**Films with (001) faces and their mean nearest-neighbour distance and surface energy**

Below, the table shows the mean nearest-neighbour distance and surface energy of 8 films with (001) faces, as we calculate them with MACE-MPA-0 in MACE.

| crystal | crystal structure | film | mean nearest-neighbour distance (Å) | surface energy (J/m²) |
|---|---|---|---|---|
| PbSe(001) | rock salt | 15.5 Å | 2.9823 | 0.18 |
| CdAs(001) | Pbca | 8.2 Å | 2.5833 | 0.37 |
| Cr2MoGe6(001) | C222 | 20.0 Å | 2.6157 | 0.77 |
| HfSO(001) | P2_13 | 11.3 Å | 2.1857 | 1.38 |
| WSiGe(001) | Cmcm | 11.6 Å | 2.5839 | 1.48 |
| AlCo2Cu(001) | C2/c | 4.1 Å | 2.4334 | 1.58 |
| TiCr2Si6(001) | C222 | 12.7 Å | 2.4684 | 1.92 |
| VW2(001) | Fmmm | 6.5 Å | 2.6929 | 3.30 |

The mean nearest-neighbour distance ranges from 2.1857 Å for HfSO(001) up to 2.9823 Å for PbSe(001). The surface energy does not follow the mean nearest-neighbour distance in any clear way here.